### Table of volume per atom and density for a set of crystals that contain indium

Calculations with PBE+D3(BJ) in VASP 6.6.1 have now been completed for 10 crystals that contain indium, and the table presents the resulting volume per atom and density. The mean atomic mass listed in the table is not a result of the calculations but follows directly from the chemical formula.

<table>
<tr><th>crystal</th><th>volume per atom (Å³)</th><th>density (g/cm³)</th><th>mean atomic mass (u)</th></tr>
<tr><td>Al3InP4 (I-42m)</td><td>21.394</td><td>3.10</td><td>40.0</td></tr>
<tr><td>NbInP2Br2 (P2/m)</td><td>24.333</td><td>4.88</td><td>71.6</td></tr>
<tr><td>Ga3InSe4 (Cm)</td><td>25.677</td><td>5.17</td><td>80.0</td></tr>
<tr><td>GaIn3As4 (Amm2)</td><td>27.127</td><td>5.46</td><td>89.2</td></tr>
<tr><td>In2PI (P3m1)</td><td>28.674</td><td>5.61</td><td>96.9</td></tr>
<tr><td>InCuSn (I4mm)</td><td>20.368</td><td>8.07</td><td>99.0</td></tr>
<tr><td>GaIn5Te2Se4 (P3m1)</td><td>30.260</td><td>5.56</td><td>101.2</td></tr>
<tr><td>GaIn5Te3Se3 (Cm)</td><td>31.467</td><td>5.56</td><td>105.3</td></tr>
<tr><td>In2SbAs (P3m1)</td><td>31.754</td><td>5.57</td><td>106.6</td></tr>
<tr><td>InBi2SbTe4S2 (Pm)</td><td>29.400</td><td>6.94</td><td>122.9</td></tr>
</table>

On the whole, volume per atom and mean atomic mass move in the same direction across the table, although individual crystals depart from this. Ga3InSe4 and InCuSn form an exception: the larger volume per atom belongs to Ga3InSe4 (25.677 Å³, compared with 20.368 Å³), whereas its mean atomic mass (80.0 u) is lower than that of InCuSn (99.0 u). Among all entries, the volume per atom is largest for In2SbAs, with 31.754 Å³, and smallest for InCuSn, with 20.368 Å³.